**Mean nearest-neighbour distance and formation energy for a set of crystals that contain hafnium**

Calculations with PBE in VASP were carried out for 12 crystals that contain hafnium, and the resulting mean nearest-neighbour distance and formation energy are tabulated below.

```
crystal,mean nearest-neighbour distance (Å),formation energy (eV/atom)
Hf4AlGa (P4/nbm),2.800,-0.3358
ZrHfSnS6 (P3m1),2.639,-0.8594
HfAlFe2Sb (I4mm),2.538,-0.0684
ZrHf5C6 (C2/m),2.322,-0.9978
Hf4TaC5 (R-3m),2.291,-0.9602
Ba2HfPbO6 (P4/mmm),2.286,-2.5162
HfSiN2 (P4/mmm),2.230,-0.5580
ZrHf3Ti2N6 (Pm),2.199,-1.7309
BaHf2SnO6 (Pmm2),2.172,-2.9645
ZrHf2Pb3O9 (Pm),2.124,-2.5572
Zr2HfSiO8 (Cmmm),1.937,-3.1406
Zr2HfSiO8 (Amm2),1.923,-3.0554
```

Of the crystals listed, HfAlFe2Sb has the highest formation energy (-0.0684 eV/atom), while Zr2HfSiO8 (Cmmm) has the lowest formation energy (-3.1406 eV/atom). A tendency can be seen in the table: where the mean nearest-neighbour distance is larger, the formation energy is usually higher too. An exception to this is found in ZrHf5C6 and HfSiN2. The mean nearest-neighbour distance of ZrHf5C6 is larger (2.322 Å against 2.230 Å), yet its formation energy is lower, at -0.9978 eV/atom compared with -0.5580 eV/atom. The crystals ZrHf3Ti2N6 and BaHf2SnO6 have nearly the same mean nearest-neighbour distance (2.199 Å and 2.172 Å), yet their values of formation energy differ clearly: -1.7309 eV/atom against -2.9645 eV/atom. The 5 crystals that contain oxygen have a mean formation energy of -2.8468 eV/atom, whereas the mean for the others is -0.7872 eV/atom.